Listed below are the electron affinity, band gap and ionisation energy of 18 films with (11-20) faces. The numbers come from calculations with HSEsol as the method and the unnamed code as the code. Before these calculations, the crystal structures had been relaxed with PBEsol.

\begin{tabular}{lrrrrr}
\hline
crystal & crystal structure & film & electron affinity (eV) & band gap (eV) & ionisation energy (eV) \\
\hline
Zn3Hg2S5(11-20) & R3m & 5.9 Å & 3.864 & 2.7 & 6.58 \\
Al3InSb3As(11-20) & R3m & 13.0 Å & 4.300 & 0.8 & 5.08 \\
Ga2In3As2P3(11-20) & R3m & 8.2 Å & 3.792 & 1.7 & 5.54 \\
CuScO2(11-20) & P6\_3/mmc & 4.8 Å & 1.589 & 3.2 & 4.81 \\
GaAlN2(11-20) & R3m & 9.4 Å & 3.220 & 3.3 & 6.49 \\
AlInSbAs(11-20) & P3m1 & 8.6 Å & 3.686 & 1.8 & 5.47 \\
Y3AlN4(11-20) & R-3m & 8.3 Å & 1.988 & 1.4 & 3.38 \\
Al2TeC(11-20) & R3m & 12.7 Å & 3.883 & 1.0 & 4.92 \\
Mg2Zn2CdS5(11-20) & R3m & 5.9 Å & 3.124 & 3.6 & 6.72 \\
InAgO2(11-20) & R-3m & 9.8 Å & 4.189 & 1.7 & 5.85 \\
Ga4Sb2AsN(11-20) & – & 8 Å, N at the surface & 4.293 & 0.6 & 4.94 \\
Lu2Tl5Bi3Te10(11-20) & – & 11 Å, Lu at the surface & 3.947 & 0.8 & 4.75 \\
Mg3ZnO4(11-20) & R-3m & 4.5 Å & 3.053 & 2.1 & 5.15 \\
Pb5TeSeS3(11-20) & R3m & 4.3 Å & 3.062 & 2.1 & 5.15 \\
MgZn3O4(11-20) & R3m & 8.1 Å & 3.617 & 3.2 & 6.79 \\
In2TlP3(11-20) & P3m1 & 6.3 Å & 4.388 & 1.1 & 5.52 \\
Ga4Sb2AsP(11-20) & – & 8 Å, P at the surface & 3.858 & 1.4 & 5.21 \\
Ga4InAs5(11-20) & R3m & 8.1 Å & 3.809 & 1.6 & 5.38 \\
\hline
\end{tabular}

The electron affinity and the band gap move mostly in opposite directions: a larger electron affinity usually goes with a smaller band gap. The tendency does not hold for Zn3Hg2S5(11-20) compared with Y3AlN4(11-20). With 3.864 eV its electron affinity is larger than the 1.988 eV of Y3AlN4(11-20), while its band gap of 2.7 eV is larger than 1.4 eV. Zn3Hg2S5(11-20) and Ga4Sb2AsP(11-20) have nearly the same electron affinity, 3.864 eV and 3.858 eV, but clearly different band gap: 2.7 eV against 1.4 eV. Of all crystals in the table, Mg2Zn2CdS5(11-20) has the largest band gap, at 3.6 eV, and Ga4Sb2AsN(11-20) the smallest, at 0.6 eV. Splitting the table into the 4 crystals that contain zinc and the rest gives mean band gap values of 2.9 eV and 1.6 eV.